## Crystals that contain fluorine: maximum atomic spin moment, mean nearest-neighbour distance and band gap

The numbers below are calculated, not measured: maximum atomic spin moment, mean nearest-neighbour distance and band gap for 10 crystals that contain fluorine, obtained with PBE in GPAW 26.7.0.

```json
[
  {"crystal": "CrCuF4", "structure": "Cmmm", "max. spin moment of an atom (μB)": 2.864, "mean nearest-neighbour distance (Å)": 1.9876, "band gap (eV)": 0.000},
  {"crystal": "CoF2", "structure": "P4_2/mnm", "max. spin moment of an atom (μB)": 2.588, "mean nearest-neighbour distance (Å)": 2.0327, "band gap (eV)": 0.558},
  {"crystal": "Na2CuF4", "structure": "P2_1/c", "max. spin moment of an atom (μB)": 0.709, "mean nearest-neighbour distance (Å)": 2.0486, "band gap (eV)": 1.027},
  {"crystal": "CoPdF4", "structure": "Cmmm", "max. spin moment of an atom (μB)": 2.508, "mean nearest-neighbour distance (Å)": 2.0498, "band gap (eV)": 0.000},
  {"crystal": "VClF2", "structure": "P4/mmm", "max. spin moment of an atom (μB)": 1.805, "mean nearest-neighbour distance (Å)": 2.0557, "band gap (eV)": 0.000},
  {"crystal": "RbNiF3", "structure": "cubic perovskite", "max. spin moment of an atom (μB)": 1.614, "mean nearest-neighbour distance (Å)": 2.2333, "band gap (eV)": 1.473},
  {"crystal": "TlNiF3", "structure": "cubic perovskite", "max. spin moment of an atom (μB)": 1.623, "mean nearest-neighbour distance (Å)": 2.2417, "band gap (eV)": 1.274},
  {"crystal": "RbVF3", "structure": "cubic perovskite", "max. spin moment of an atom (μB)": 2.546, "mean nearest-neighbour distance (Å)": 2.2893, "band gap (eV)": 1.674},
  {"crystal": "Cs2TiAgF6", "structure": "Fm-3m", "max. spin moment of an atom (μB)": 0.803, "mean nearest-neighbour distance (Å)": 2.2983, "band gap (eV)": 0.000},
  {"crystal": "Cs2CuF4", "structure": "I4/mmm", "max. spin moment of an atom (μB)": 0.712, "mean nearest-neighbour distance (Å)": 2.3285, "band gap (eV)": 0.000}
]
```

In this table I can't see any clear relation between mean nearest-neighbour distance and band gap.